## Table of effective electron mass, minimum direct gap and effective hole mass for crystals of space group P3m1

The table below lists the effective electron mass, minimum direct gap and effective hole mass of 11 crystals of space group P3m1, as I calculated them with optB88-vdW in CP2K 2026.2. All calculations start from structures that I relaxed earlier with PBE. No calculation was needed for the mean atomic mass, since the formula fixes it.

| crystal | electron mass (mₑ) | mean atomic mass (u) | minimum direct gap (eV) | hole mass (mₑ) |
|---|---|---|---|---|
| Si4GeC5 | 0.4 | 24.50 | 3.43 | 0.564 |
| Si4SnC5 | 0.4 | 29.11 | 2.74 | 0.607 |
| CdPbTe2 | 0.2 | 143.70 | 0.62 | 0.685 |
| Zn4Cd4SeS7 | 0.1 | 63.41 | 1.03 | 0.401 |
| Cd4SeS3 | 0.1 | 78.10 | 0.63 | 0.285 |
| AlGaBN3 | 0.4 | 24.92 | 3.23 | 0.628 |
| GaInBN3 | 0.2 | 39.56 | 0.77 | 0.383 |
| ScGaBN3 | 0.3 | 27.92 | 2.40 | 0.639 |
| HfSi4C5 | 0.8 | 35.09 | 1.22 | 0.727 |
| Al6Sb2As3P | 0.1 | 55.10 | 0.41 | 0.272 |
| MgCdTe2 | 0.1 | 97.98 | 0.90 | 0.275 |

In this table the largest effective hole mass belongs to HfSi4C5, with 0.727 mₑ, and the smallest effective hole mass to Al6Sb2As3P, with 0.272 mₑ. The effective hole mass tends to grow with the effective electron mass, with some exceptions. One deviation concerns Si4GeC5 and CdPbTe2: with 0.4 mₑ against 0.2 mₑ, Si4GeC5 has the larger effective electron mass, yet its effective hole mass, 0.564 mₑ, is smaller than the 0.685 mₑ of CdPbTe2. Si4SnC5 and ScGaBN3 also go against the tendency: Si4SnC5 has the larger effective electron mass (0.4 mₑ against 0.3 mₑ), yet its effective hole mass is smaller than that of ScGaBN3 (0.607 mₑ against 0.639 mₑ).